Computed lattice parameter a and Young's modulus for crystals with the spinel structure that contain oxygen

Listed below are the lattice parameter a and Young's modulus of 11 crystals with the spinel structure that contain oxygen, as calculated in SevenNet with SevenNet-l3i5.

| crystal | a (Å) | Young's modulus (GPa) |
|---|---|---|
| Cr2GeO4 | 8.776 | 43 |
| Mg2PbO4 | 8.867 | 119 |
| Mn2SiO4 | 8.521 | 121 |
| MnGa2O4 | 8.583 | 137 |
| Mn2GeO4 | 8.685 | 141 |
| ZnIn2O4 | 9.061 | 151 |
| Sc2ZnO4 | 8.806 | 175 |
| MgGa2O4 | 8.455 | 184 |
| ZnGa2O4 | 8.459 | 187 |
| MgAl2O4 | 8.171 | 242 |
| ZnAl2O4 | 8.177 | 246 |

A tendency can be observed for the Young's modulus to be lower in crystals whose lattice parameter a is larger, though not without exceptions. Compared with Mn2SiO4, Sc2ZnO4 has the larger lattice parameter a (8.806 Å against 8.521 Å) and nevertheless the higher Young's modulus (175 GPa against 121 GPa), contrary to the tendency. The Young's modulus decreases monotonically along ZnAl2O4 246 GPa, ZnGa2O4 187 GPa, ZnIn2O4 151 GPa, a series in which one element descends a group of the periodic table. Among these crystals, the Young's modulus is highest for ZnAl2O4 (246 GPa) and lowest for Cr2GeO4 (43 GPa).